# Calculated elastic constant C12, shear modulus, elastic constant C33 and formation energy for crystals that contain zinc

Below are 15 crystals that contain zinc with their elastic constant C12, shear modulus, elastic constant C33 and formation energy. All values were calculated in SevenNet 0.13.0 at the SevenNet-0 level.

```
crystal     structure  C12 (GPa)  shear modulus (GPa)  C33 (GPa)  formation energy (eV/atom)
HfZn2SiO6          R3      188.0                93.90     289.59                      -2.356
HfZn2SnO6          R3      144.6                68.65     232.06                      -2.115
MgZn4O5         I-4m2       67.4                38.52     147.47                      -1.702
Zn2In2CdO6        R3m      123.0                34.87     189.06                      -1.395
Mg2ZnCuO4       P-6m2      130.4                33.08     218.76                      -1.805
NbVZn6         P4/mmm      106.1                32.30     145.66                      -0.100
Mg6ZnSe7         R-3m       51.0                27.39     116.72                      -1.100
Zn3Se2S         I-4m2       33.4                24.52      80.90                      -0.745
EuZn2AsP         P3m1       41.5                21.76      87.75                      -0.726
ZnAlGaSe4         I-4       27.9                20.29      55.94                      -0.749
MgZnCd2S4         R3m       41.4                19.40      98.26                      -0.858
Zn4TeSe3         P3m1       43.4                18.41      92.48                      -0.646
HfZnCu2S4       I-42m       66.0                18.14      82.12                      -0.774
ZnCd2HgSe4       P3m1       38.6                13.31      77.15                      -0.529
ZrZnCu2Se4      I-42m       58.8                 7.44      63.31                      -0.620
```

Most crystals with a higher formation energy have a lower shear modulus, but the trend is not strict. Compare NbVZn6 with HfZnCu2S4: NbVZn6 has the higher formation energy (-0.100 eV/atom against -0.774 eV/atom) but the higher shear modulus (32.30 GPa against 18.14 GPa). Split by whether they contain oxygen: 5 crystals do, with a mean formation energy of -1.875 eV/atom, and the rest average -0.685 eV/atom.